For 9 crystals of two elements, the longitudinal speed of sound and density of states near the Fermi level were calculated with optB88-vdW in CP2K. The results follow.

```
crystal,structure,longitudinal speed of sound (km/s),DOS within 0.2 eV of the Fermi level (states/eV per atom)
TaP,WC type,5.8,0.154
YAg,CsCl type,4.0,0.663
WMo,CsCl type,5.6,0.508
YZn,CsCl type,4.3,1.165
LaB6,Pm-3m,8.6,0.124
InNi,CsCl type,4.3,0.470
ZrZn,CsCl type,4.8,0.330
ScAg,CsCl type,4.5,0.879
LaAg,CsCl type,3.2,1.234
```

Of all entries, LaB6 has the highest longitudinal speed of sound, at 8.6 km/s. LaAg has the lowest, at 3.2 km/s. Crystals with a higher density of states near the Fermi level tend to have a lower longitudinal speed of sound.

Compare YZn and YAg. The density of states near the Fermi level is higher for YZn (1.165 states/eV per atom) than for YAg (0.663 states/eV per atom), while the longitudinal speed of sound is higher for YZn (4.3 km/s) than for YAg (4.0 km/s). Dividing the table by whether the crystals contain silver gives 3 crystals with a mean longitudinal speed of sound of 3.9 km/s and a remainder with a mean of 5.6 km/s.